# Mean nearest-neighbour distance, Young's modulus and bulk modulus of crystals of space group Pm

Listed below are 12 crystals of space group Pm together with their mean nearest-neighbour distance, Young's modulus and bulk modulus. These values were obtained from calculations with PET-OMat-S performed in UPET 0.3.1. Whether all of these crystals could be prepared was not shown by the calculations, and several existed only in theory.

| crystal | mean nearest-neighbour distance (Å) | Young's modulus (GPa) | bulk modulus (GPa) |
|---|---|---|---|
| GaB3Sb2AsP | 2.153 | 151.5 | 91.97 |
| TaNb3N4 | 2.070 | 141.9 | 209.72 |
| Si2Ge5C5 | 1.898 | 240.7 | 137.80 |
| Si7Pb | 2.397 | 112.5 | 72.65 |
| NiPd2IrSi4 | 2.386 | 184.0 | 162.93 |
| TaNb2W5C6 | 2.164 | 336.6 | 308.30 |
| Co3NiSi2Ge2 | 2.306 | 182.9 | 164.21 |
| Ni3IrSi4 | 2.323 | 194.8 | 175.72 |
| Al4Pt3Ir | 2.541 | 123.8 | 138.48 |
| Zr3Hf3C2N4 | 2.281 | 370.4 | 235.53 |
| Ta4NbMo3C6 | 2.161 | 324.8 | 271.23 |
| Ba2Mg3ZrHfCo2 | 2.824 | 50.9 | 38.48 |

The bulk modulus and the Young's modulus tended to rise together: where the bulk modulus was higher, the Young's modulus was usually higher as well. This did not hold for TaNb3N4 and Si2Ge5C5. The bulk modulus of TaNb3N4, 209.72 GPa, exceeded that of Si2Ge5C5, 137.80 GPa, but the Young's modulus of TaNb3N4 was lower, at 141.9 GPa against 240.7 GPa.